**Crystals of space group Pmm2 that contain bismuth and their calculated density and lattice parameter a**

For this part of the work we calculated the density and lattice parameter a of 17 crystals of space group Pmm2 that contain bismuth, using PBEsol as implemented in SIESTA, and the results are collected in the table below.

| crystal | density (g/cm³) | a (Å) |
|---|---|---|
| GaAg6Bi | 10.23 | 3.10 |
| Ag3Au3Bi2 | 13.52 | 3.20 |
| TaNb3Bi4 | 11.82 | 3.83 |
| TaSn2BiO6 | 7.33 | 3.87 |
| Ca2TaBiO6 | 5.72 | 3.89 |
| Sr2TaBiO6 | 6.57 | 3.98 |
| Sr2NbBiO6 | 5.74 | 3.99 |
| GaBiAsP | 5.76 | 4.03 |
| Ba2TaBiO6 | 7.22 | 4.07 |
| CuPd3Sn2Bi2 | 10.32 | 4.12 |
| Al2Ni6BiSb | 8.45 | 4.13 |
| Ni6Ag2BiSb | 9.90 | 4.15 |
| Ni6Sn2BiSb | 9.83 | 4.18 |
| ZnSnBiP | 6.20 | 4.26 |
| GaInBiAs | 6.39 | 4.36 |
| CaMn2CdBi4 | 8.94 | 4.40 |
| CaMgMn2Bi4 | 8.36 | 4.46 |

Of all the entries, CaMgMn2Bi4 shows the largest lattice parameter a, namely 4.46 Å, and GaAg6Bi the smallest, namely 3.10 Å. Within this set, the density does not follow the lattice parameter a in any recognisable way. Along Ca2TaBiO6 3.89 Å, Sr2TaBiO6 3.98 Å, Ba2TaBiO6 4.07 Å, where only one element is replaced by the next one down its group, each step brings a rise in the lattice parameter a. The mean lattice parameter a of the 3 crystals that contain silver is 3.48 Å. The crystals that remain have a mean lattice parameter a of 4.11 Å.